### Crystals that contain molybdenum: densities of states near the Fermi level

Here we collect the densities of states near the Fermi level of 14 crystals that contain molybdenum. The values come from calculations with HSE06, run in the unnamed plane-wave code. A separate relaxation with PBEsol gave the crystal structures used here. The formula alone gives the mean atomic mass. No calculation is needed for it.

```
crystal    structure  mean atomic mass (u)  DOS within 0.2 eV of the Fermi level (states/eV per atom)
Nb7Mo         I4/mmm                 93.29                                                      1.021
PtIrMo6         Pm-3                120.38                                                      0.896
PtRhMo6         Pm-3                109.21                                                      0.866
AgPtMo6         Pm-3                109.83                                                      0.580
W3MoN4          P3m1                 87.94                                                      0.509
Al2PtMo       P4/mmm                 86.25                                                      0.488
Ta3MoN2         P3m1                111.14                                                      0.400
NbMoN2          Pnnm                 54.22                                                      0.364
TiVMo2N4        P3m1                 43.34                                                      0.353
TiNbMo2N4       P3m1                 48.59                                                      0.330
Nb2Mo3N5       P-6m2                 54.37                                                      0.318
TiRuMo2N4       P3m1                 49.61                                                      0.265
HfTiMo2N4       P2/m                 59.29                                                      0.226
ZrHfMo2N4       P2/m                 64.71                                                      0.210
```

There is a trend between the mean atomic mass and the density of states near the Fermi level. Crystals with a higher mean atomic mass mostly show a higher density of states near the Fermi level. ZrHfMo2N4 and TiVMo2N4 break the pattern. The mean atomic mass is 64.71 u for ZrHfMo2N4 and 43.34 u for TiVMo2N4. The density of states near the Fermi level is 0.210 states/eV per atom for ZrHfMo2N4 and 0.353 states/eV per atom for TiVMo2N4, so that of ZrHfMo2N4 is lower. Ta3MoN2 likewise goes against the tendency when set beside Nb7Mo. Its mean atomic mass of 111.14 u exceeds the 93.29 u of Nb7Mo. However, the density of states near the Fermi level of Ta3MoN2 is lower: 0.400 states/eV per atom, against 1.021 states/eV per atom for Nb7Mo. PtRhMo6 and Ta3MoN2 have nearly the same mean atomic mass, 109.21 u and 111.14 u. Their density of states near the Fermi level differs clearly: 0.866 states/eV per atom against 0.400 states/eV per atom. The mean density of states near the Fermi level is 0.331 states/eV per atom for the 9 crystals that contain nitrogen. It is 0.770 states/eV per atom for the remaining ones.